### Films with (11-20) faces and their calculated work function and density of states near the Fermi level

Let's start with the table. It holds the work function and density of states near the Fermi level of 9 films with (11-20) faces, all computed with PBE in CP2K. These calculations use structures that were relaxed with a different method, PBEsol.

| crystal | crystal structure | film | work function (eV) | DOS within 0.2 eV of the Fermi level (states/eV per atom) |
|---|---|---|---|---|
| Y(11-20) | hcp | 9.0 Å | 2.9 | 1.9 |
| LuZrHf2(11-20) | P-6m2 | 8.1 Å | 3.1 | 1.1 |
| SrSi2(11-20) | R-3m | 9.7 Å | 3.3 | 0.5 |
| BaPtSb(11-20) | P-6m2 | 6.8 Å | 3.4 | 0.9 |
| Ag(11-20) | hcp | 5.7 Å | 4.2 | 0.4 |
| TiWC2(11-20) | R-3m | 4.6 Å | 4.3 | 0.5 |
| NbSi2B(11-20) | R3m | 7.8 Å | 4.4 | 0.5 |
| PtTeSe(11-20) | P3m1 | 5.9 Å | 5.0 | 0.3 |
| CdCuS2(11-20) | P3m1 | 7.6 Å | 5.7 | 0.5 |

If you scan the work function column, the top value belongs to CdCuS2(11-20) with 5.7 eV and the bottom value to Y(11-20) with 2.9 eV. In general, a higher density of states near the Fermi level comes with a smaller work function in this table, with some exceptions. One pair that breaks the pattern is CdCuS2(11-20) and Ag(11-20). The density of states near the Fermi level of CdCuS2(11-20) is 0.5 states/eV per atom and that of Ag(11-20) is 0.4 states/eV per atom, yet the work function of CdCuS2(11-20), 5.7 eV, is larger than the 4.2 eV of Ag(11-20).